### Calculated basal-plane phonon-limited resistivity at 300 K and mean nearest-neighbour distance of crystals that contain aluminium

For each of 14 crystals that contain aluminium, the table gives the basal-plane phonon-limited resistivity at 300 K and mean nearest-neighbour distance, computed with PBEsol using the unnamed code.

```
crystal            basal-plane phonon-limited resistivity at 300 K (μΩ cm)  mean nearest-neighbour distance (Å)
Al2Cu (P-3m1)                                                         4.60                                2.543
AlCuPt2 (P3m1)                                                        4.96                                2.556
AlNi (WC type)                                                        7.46                                2.461
Al3CoNi2 (P-3m1)                                                      8.67                                2.451
Al3CoNiRu (P3m1)                                                      8.94                                2.474
Al3NiRu2 (P4/mmm)                                                     9.60                                2.539
Al3NiPtRu (P4mm)                                                     10.21                                2.541
Al3NiCuRu (P4mm)                                                     11.51                                2.523
TiNbAlC (P-3m1)                                                      13.94                                2.314
TaAl5 (R32)                                                          14.36                                2.738
Ti3Al2MoN2 (P3m1)                                                    17.43                                2.243
Ti2AlN (R-3m)                                                        21.60                                2.256
TaAl6Cu (P4/mmm)                                                     24.90                                2.744
ScHfAl (P4/nmm)                                                      52.02                                2.921
```

Plotting the mean nearest-neighbour distance against the basal-plane phonon-limited resistivity at 300 K for these crystals would give a scatter with no clear trend. The mean nearest-neighbour distance spans the range from 2.243 Å for Ti3Al2MoN2 to 2.921 Å for ScHfAl.